### Crystals of space group I-42d: minimum direct gap, formation energy and lattice parameter a

For 6 crystals of space group I-42d I ran r2SCAN+D4 calculations in the unnamed code. The table gives the resulting minimum direct gap, formation energy and lattice parameter a. The mean atomic mass is not computed. I derived it from the formula.

```
crystal	minimum direct gap (eV)	formation energy (eV/atom)	a (Å)	mean atomic mass (u)
InAgSe2	0.4	-0.52	6.127	95.16
In2AsP	0.6	-0.37	5.987	83.88
GaAuS2	0.4	-0.50	5.631	82.70
Zn2SeS	2.3	-0.94	5.506	60.45
LiGaSe2	2.8	-1.05	5.837	58.65
Ga2SiS	1.9	-0.36	5.513	49.90
```

The lattice parameter a and the mean atomic mass tend to rise together in this table. LiGaSe2 and GaAuS2 go against this. LiGaSe2 has the larger lattice parameter a (5.837 Å against 5.631 Å), yet its mean atomic mass is lower: 58.65 u against 82.70 u. The lattice parameter a is largest for InAgSe2, with 6.127 Å, and smallest for Zn2SeS, with 5.506 Å.